## Calculated density of states near the Fermi level and defect formation energy of point defects in crystals that contain platinum

Listed below are 6 point defects in crystals that contain platinum, each with its density of states near the Fermi level and defect formation energy as calculated with PBEsol in Quantum ESPRESSO 7.5.

| crystal | crystal structure | defect | DOS within 0.4 eV of the Fermi level (states/eV per atom) | defect formation energy (eV) |
|---|---|---|---|---|
| PtRh | R-3m | Pt-on-Rh antisite, cell of 32 atoms | 1.545 | 0.0 |
| Pt5Ru3 | C2/m | Ru-on-Pt antisite (next to 7 Pt and 5 Ru), cell of 24 atoms | 1.050 | -0.1 |
| In4AuPt | R-3m | Au vacancy, cell of 23 atoms | 0.407 | 1.4 |
| Pt2Si | I4/mmm | Pt-on-Si antisite, cell of 24 atoms | 0.393 | 1.6 |
| PtSb2 | Pa-3 | Pt vacancy, cell of 23 atoms | 0.366 | 3.2 |
| Al3CuPt | P3m1 | Al-on-Cu antisite, cell of 30 atoms | 0.250 | 1.4 |

- As a rule, the defect formation energy tends to be lower where the density of states near the Fermi level is higher.
- Against this tendency, the Pt-on-Si antisite in Pt2Si has a higher density of states near the Fermi level than the Al-on-Cu antisite in Al3CuPt (0.393 states/eV per atom against 0.250 states/eV per atom) but a higher defect formation energy (1.6 eV against 1.4 eV).
- The defect formation energy ranges from -0.1 eV for the Ru-on-Pt antisite in Pt5Ru3 to 3.2 eV for the Pt vacancy in PtSb2.

All defects considered here are neutral, with energies given for atoms exchanged with the pure elements.